Crystals of space group P4/nmm: calculated shear modulus and volume per atom

Calculations with MACE-MPA-0 in MACE yielded the shear modulus and volume per atom of 10 crystals of space group P4/nmm, which are listed below. The present calculations give no indication of whether every crystal considered can be synthesised. Some exist only as hypothetical structures.

| crystal | shear modulus (GPa) | volume per atom (Å³) |
|---|---|---|
| In2SeS | 16 | 24.57 |
| LiNdSO | 43 | 16.91 |
| NbMo | 66 | 16.84 |
| ZrSiSe | 81 | 18.57 |
| BaSrZrSnO6 | 83 | 14.70 |
| Ta4Co2WMo | 88 | 15.62 |
| ZrSiS | 110 | 16.81 |
| ZrSiO | 111 | 13.35 |
| TiVN | 119 | 11.01 |
| TiWSi4 | 126 | 13.63 |

The volume per atom tends to be smaller where the shear modulus is higher, although the trend is not strict. An exception is ZrSiS: its shear modulus (110 GPa) is higher than that of BaSrZrSnO6 (83 GPa), yet its volume per atom (16.81 Å³) is larger than that of BaSrZrSnO6 (14.70 Å³). The mean shear modulus is 56 GPa for the 3 crystals that contain sulfur and 96 GPa for the rest of the set. Down the group, the shear modulus decreases at each step: ZrSiO 111 GPa, ZrSiS 110 GPa, ZrSiSe 81 GPa.